We report the band gap, ionisation energy and electron affinity of 13 films with (11-20) faces. Every value results from a calculation with LDA in CP2K. We relax all crystal structures with PBE before these calculations.

\begin{tabular}{lrrrrr}
\hline
crystal & crystal structure & film & band gap (eV) & ionisation energy (eV) & electron affinity (eV) \\
\hline
YAlO3(11-20) & R-3c & 8.0 Å & 3.740 & 6.748 & 3.0 \\
ScAlO3(11-20) & R3c & 5.1 Å & 3.731 & 6.786 & 3.1 \\
MgZnSeS(11-20) & P3m1 & 6.0 Å & 2.494 & 6.192 & 3.7 \\
Tl3ICl2(11-20) & P-6m2 & 6.9 Å & 2.283 & 5.665 & 3.4 \\
ScAlN2(11-20) & P3m1 & 8.3 Å & 2.138 & 4.543 & 2.4 \\
ZnCdSe2(11-20) & R3m & 4.2 Å & 2.091 & 5.965 & 3.9 \\
GaInAs2(11-20) & P3m1 & 4.2 Å & 1.702 & 5.508 & 3.8 \\
Al4GaSb2As3(11-20) & R3m & 4.2 Å & 1.653 & 5.471 & 3.8 \\
GaAlP2(11-20) & P3m1 & 5.8 Å & 1.087 & 5.876 & 4.8 \\
Ga5As4P(11-20) & R3m & 8.1 Å & 1.048 & 5.114 & 4.1 \\
Si3SnC4(11-20) & P3m1 & 6.4 Å & 0.659 & 5.375 & 4.7 \\
In2CS(11-20) & R3m & 7.7 Å & 0.482 & 5.162 & 4.7 \\
MgZnO2(11-20) & R-3m & 4.6 Å & 0.000 & 4.663 & 4.6 \\
\hline
\end{tabular}

A larger electron affinity mostly goes with a smaller band gap in this set. One exception is GaAlP2(11-20): its electron affinity is larger than that of MgZnO2(11-20) (4.8 eV against 4.6 eV), yet its band gap is larger (1.087 eV against 0.000 eV).